To get a feel for how such data can be read, we start from a table of 8 films that contain arsenic. Their ionisation energy and band gap were calculated with r2SCAN+D3(BJ)-ATM in the unnamed code. It is important to know that the atomic positions and cell shapes came from an earlier relaxation with PBE.

```
crystal            crystal structure                     film  ionisation energy (eV)  band gap (eV)
InAs(110)                          –  13 Å, As at the surface                     5.1          0.780
AlInAs2(11-20)                   R3m                    6.3 Å                     5.4          0.724
In3SbAs2(110)                      –  13 Å, Sb at the surface                     4.8          0.548
Al2Ga3AsP4(11-20)                R3m                    7.9 Å                     5.7          1.568
In3As2P(110)                       –   13 Å, P at the surface                     5.2          0.771
Al5GaAs6(10-10)                 P31m                    6.1 Å                     5.7          1.188
Ga3As2P(100)                    Imm2                    8.0 Å                     5.4          1.408
Ga5As4P(11-20)                   R3m                    6.0 Å                     5.3          0.598
```

If we sort the table by band gap, Al2Ga3AsP4(11-20) comes out on top with 1.568 eV, and In3SbAs2(110) sits at the bottom with 0.548 eV. The ionisation energy and the band gap generally go up together here: where the ionisation energy is higher, the band gap is usually larger too.

We should not expect the rule to hold for every pair. For AlInAs2(11-20) and InAs(110), the ionisation energy values are 5.4 eV and 5.1 eV, so AlInAs2(11-20) has the higher one, but the band gap values are 0.724 eV and 0.780 eV, and the band gap of AlInAs2(11-20) is smaller. Averaged over the 4 crystals that contain indium, the band gap is 0.706 eV. For all the other crystals, the average is 1.190 eV.